## Results for bismuth-doped crystals: substitution energy and change in volume per atom

For 15 bismuth-doped crystals, we calculated the substitution energy and change in volume per atom with rev-vdW-DF2, using VASP 6.6.1. The results are collected in the following table.

```
crystal      crystal structure                                                              defect  substitution energy (eV)  change in volume (%)
ZrHfTeSe3                 P3m1                                          Bi-doped, cell of 24 atoms                       1.4                  -0.5
SnSb2Te2Se2                R3m                                          Bi-doped, cell of 28 atoms                       0.6                  -0.5
WMo3Te4Se4                P3m1                                          Bi-doped, cell of 48 atoms                       1.3                  -0.2
Mo2TeS3                   P3m1                                          Bi-doped, cell of 24 atoms                       1.2                  -0.1
ZrMoTe2Se2                P3m1                                          Bi-doped, cell of 24 atoms                       2.3                   0.5
GeSb2Te3S                  R3m                                          Bi-doped, cell of 28 atoms                      -0.2                   0.5
NbWMo2Se8                P-6m2                                          Bi-doped, cell of 36 atoms                       2.4                   1.3
TiS2                 CdI2 type  Bi-doped, +1% biaxial strain in the (0001) plane, cell of 27 atoms                       4.7                   1.5
Hf2PtSe4S2                P3m1                                          Bi-doped, cell of 36 atoms                       1.1                   3.1
Mo2Te2SeS                 P3m1                                          Bi-doped, cell of 24 atoms                       3.6                   4.9
WSeS                     P-6m2                                          Bi-doped, cell of 24 atoms                       5.2                   5.2
TaW3S8                    Pmm2                                          Bi-doped, cell of 24 atoms                       5.6                   5.3
NbW2MoS8                  Pmm2                                          Bi-doped, cell of 24 atoms                       5.5                   5.3
MnH2O2                    C2/m                                          Bi-doped, cell of 30 atoms                       2.1                   7.7
VS2                     P6_3mc                                          Bi-doped, cell of 24 atoms                       4.8                   9.4
```

In most cases, the crystal with the larger change in volume per atom also has the higher substitution energy. This does not hold for Bi-doped GeSb2Te3S and Bi-doped ZrHfTeSe3. The change in volume per atom of Bi-doped GeSb2Te3S is larger (0.5 % against -0.5 %), but its substitution energy of -0.2 eV is lower than the 1.4 eV of Bi-doped ZrHfTeSe3. The tendency also breaks down for Bi-doped MnH2O2 and Bi-doped TiS2. Although Bi-doped MnH2O2 has a larger change in volume per atom than Bi-doped TiS2, 7.7 % versus 1.5 %, its substitution energy of 2.1 eV is lower than the 4.7 eV of Bi-doped TiS2. The highest substitution energy in the table belongs to Bi-doped TaW3S8, with 5.6 eV, and the lowest to Bi-doped GeSb2Te3S, with -0.2 eV.